Band gaps in crystals of space group I4_1/a

None of the numbers in this table were measured. They are the band gaps of 6 crystals of space group I4_1/a, computed with G0W0@r2SCAN in VASP. Before these calculations, each structure was relaxed with another method, r2SCAN. Unlike the other columns, the mean atomic mass requires no calculation of the crystal. The formula alone fixes it.

| crystal | band gap (eV) | mean atomic mass (u) |
|---|---|---|
| BaWO4 | 7.211 | 64 |
| CaWO4 | 6.335 | 48 |
| HfSnO4 | 5.045 | 60 |
| BaWS4 | 2.956 | 75 |
| BaWSe4 | 2.136 | 106 |
| CaWSe4 | 1.333 | 90 |

The band gap ranges from 1.333 eV for CaWSe4 up to 7.211 eV for BaWO4. On the whole, the mean atomic mass and the band gap move in opposite directions: where the mean atomic mass is higher, the band gap is usually smaller. The tendency does not hold everywhere. Compared with CaWO4, BaWO4 has a higher mean atomic mass (64 u against 48 u) but a larger band gap (7.211 eV against 6.335 eV).